**Comparison of tungsten-doped crystals by calculated distance to the site's neighbours and substitution energy**

The table collects the calculated distance to the site's neighbours and substitution energy of 8 tungsten-doped crystals, obtained with r2SCAN as implemented in VASP.

```
crystal    crystal structure                     defect  mean distance to neighbours (Å)  substitution energy (eV)
Ti2NbN3               I4/mmm  W-doped, cell of 30 atoms                           2.1505                     2.421
TiC                rock salt  W-doped, cell of 32 atoms                           2.1533                     1.154
Hf5NbC6                P-3m1  W-doped, cell of 48 atoms                           2.2366                     1.577
VB2                   P6/mmm  W-doped, cell of 24 atoms                           2.3322                     1.978
TaB2                  P6/mmm  W-doped, cell of 24 atoms                           2.4256                     1.863
ThReB4                  Cmmm  W-doped, cell of 24 atoms                           2.4431                     0.310
TaNbMo2P4               Amm2  W-doped, cell of 24 atoms                           2.4761                     0.429
Cr23C6                 Fm-3m  W-doped, cell of 29 atoms                           2.5890                     0.709
```

Values of the substitution energy range from 0.310 eV for W-doped ThReB4 to 2.421 eV for W-doped Ti2NbN3. Crystals with a larger distance to the site's neighbours tend to have a lower substitution energy. An exception to this tendency is provided by W-doped VB2 and W-doped TiC: W-doped VB2 has the larger distance to the site's neighbours of the two (2.3322 Å against 2.1533 Å), yet its substitution energy (1.978 eV) is higher than that of W-doped TiC (1.154 eV). The substitution energy of W-doped TaB2 is 1.863 eV, that of W-doped ThReB4 is 0.310 eV, although their distances to the site's neighbours are close, at 2.4256 Å and 2.4431 Å. The defects are treated as neutral, and their energies refer to atoms exchanged with the pure elements.